Each of the 11 crystals of space group P4_2/mnm below appears with its transverse speed of sound and band gap, computed with PBEsol in VASP 6.6.1. As is usual for PBEsol, the band gaps here are likely smaller than measured.

```
crystal  transverse speed of sound (km/s)  band gap (eV)
SiO2                                 7.07           5.32
ZnO                                  2.44           0.69
GaP                                  2.96           1.05
InP                                  2.17           0.71
Ta2ZnO6                              3.17           2.80
MnF2                                 2.62           2.06
GaN                                  3.89           1.90
AlN                                  5.57           3.76
Ge                                   2.72           0.86
GeO2                                 4.66           1.56
BeO                                  6.65           7.05
```

Crystals with a larger band gap mostly have a higher transverse speed of sound as well. Compared with GeO2, Ta2ZnO6 has the larger band gap (2.80 eV against 1.56 eV), but its transverse speed of sound, 3.17 km/s, is lower than the 4.66 km/s of GeO2. The transverse speed of sound ranges from 2.17 km/s for InP to 7.07 km/s for SiO2.